### Calculated bulk modulus and heat capacity at 300 K for a set of crystals that contain strontium

The following table summarizes calculated bulk modulus and heat capacity at 300 K for 9 crystals that contain strontium. The calculations employed PET-OMAD-S as implemented in UPET.

| crystal | bulk modulus (GPa) | isobaric heat capacity at 300 K (J/(K·mol of atoms)) |
|---|---|---|
| Sr3CaTe4 (Pm-3m) | 35 | 25.28 |
| BaSrCl4 (P4/mmm) | 36 | 25.31 |
| SrSe (rock salt) | 40 | 24.92 |
| Sr2HN (R-3m) | 45 | 20.69 |
| Sr4TeS3 (Pm-3m) | 46 | 24.64 |
| Sr3CaSe4 (Pm-3m) | 49 | 24.67 |
| Sr3CaS4 (Pm-3m) | 53 | 24.05 |
| SrMo2PbO8 (I-4) | 69 | 19.88 |
| Sr3CaO4 (Pm-3m) | 94 | 23.23 |

The highest heat capacity at 300 K in the table, 25.31 J/(K·mol of atoms), belongs to BaSrCl4, and the lowest, 19.88 J/(K·mol of atoms), to SrMo2PbO8. In general, the heat capacity at 300 K is lower where the bulk modulus is higher, although the relation is not strict. One departure from the trend concerns Sr3CaSe4 and Sr2HN: the bulk modulus of Sr3CaSe4 is higher (49 GPa versus 45 GPa), yet its heat capacity at 300 K (24.67 J/(K·mol of atoms)) is higher than that of Sr2HN (20.69 J/(K·mol of atoms)). The series Sr3CaO4 23.23 J/(K·mol of atoms), Sr3CaS4 24.05 J/(K·mol of atoms), Sr3CaSe4 24.67 J/(K·mol of atoms), Sr3CaTe4 25.28 J/(K·mol of atoms), which differs only in one element taken from successive periods of the same group, shows a steady increase in heat capacity at 300 K.